Calculated maximum zone-centre phonon frequency without LO shift, mean nearest-neighbour distance and bulk modulus of crystals that contain indium

For 9 crystals that contain indium, the table gives the maximum zone-centre phonon frequency without LO shift, mean nearest-neighbour distance and bulk modulus, as calculated with LDA in CP2K. No calculation is needed for the mean atomic mass, which follows from the formula.

\begin{tabular}{lrrrrr}
\hline
crystal & structure & max. phonon at Γ, no LO shift (cm⁻¹) & mean nearest-neighbour distance (Å) & mean atomic mass (u) & bulk modulus (GPa) \\
\hline
In2TeSe & P6\_3mc & 216.8 & 2.72 & 109.05 & 27 \\
GaInAs2 & P-4m2 & 244.5 & 2.50 & 83.60 & 65 \\
Al2InSb2As & Cm & 344.0 & 2.55 & 81.20 & 57 \\
In2IBr & Amm2 & 102.8 & 3.06 & 109.11 & 25 \\
In2CuBiSe2 & I-4m2 & 200.3 & 2.57 & 110.02 & 55 \\
AlGa2InBi2As2 & Pm & 340.4 & 2.53 & 106.13 & 55 \\
Al2In2SbP3 & Pm & 380.6 & 2.45 & 62.29 & 68 \\
InSe & P-6m2 & 231.1 & 2.63 & 96.90 & 29 \\
In2PN & P-4m2 & 448.9 & 2.28 & 68.66 & 97 \\
\hline
\end{tabular}

Maximum zone-centre phonon frequency without LO shift and mean atomic mass mostly run opposite: a higher maximum zone-centre phonon frequency without LO shift usually means a lower mean atomic mass. An exception: the maximum zone-centre phonon frequency without LO shift of In2CuBiSe2 is higher than that of In2IBr (200.3 cm⁻¹ against 102.8 cm⁻¹), but its mean atomic mass is higher (110.02 u against 109.11 u). For the 3 crystals that contain aluminium, the maximum zone-centre phonon frequency without LO shift averages 355.0 cm⁻¹. For the remaining crystals it averages 240.7 cm⁻¹.